For 13 crystals of space group R3m, we calculated the minimum direct gaps with PBE, using FLEUR. The results are collected in the table below. The column with the mean atomic mass needs no calculation, since the formula fixes it.

```
crystal    mean atomic mass (u)  minimum direct gap (eV)
SnPbTeSe                    133                    0.259
ZnPbTeSe                    120                    0.968
ZnPbSeS                      96                    1.468
Ti2AlPt2P                    91                    0.666
Hf4SeS7                      85                    0.553
CdS                          72                    1.070
NaSbSeS                      64                    1.143
Ti2AlPd2P                    61                    0.578
ZnSnO2                       54                    0.805
Be2Cd3S5                     52                    1.604
BaTiO3                       47                    3.054
Sc3AlInN5                    35                    1.669
MgSiN2                       20                    1.500
```

BaTiO3 has the largest minimum direct gap in the table, 3.054 eV, and SnPbTeSe the smallest, 0.259 eV. In most cases, the crystal with the larger minimum direct gap has the lower mean atomic mass. Compare ZnPbSeS and Ti2AlPd2P: ZnPbSeS has a larger minimum direct gap, 1.468 eV against 0.578 eV, and still its mean atomic mass of 96 u is higher than the 61 u of Ti2AlPd2P.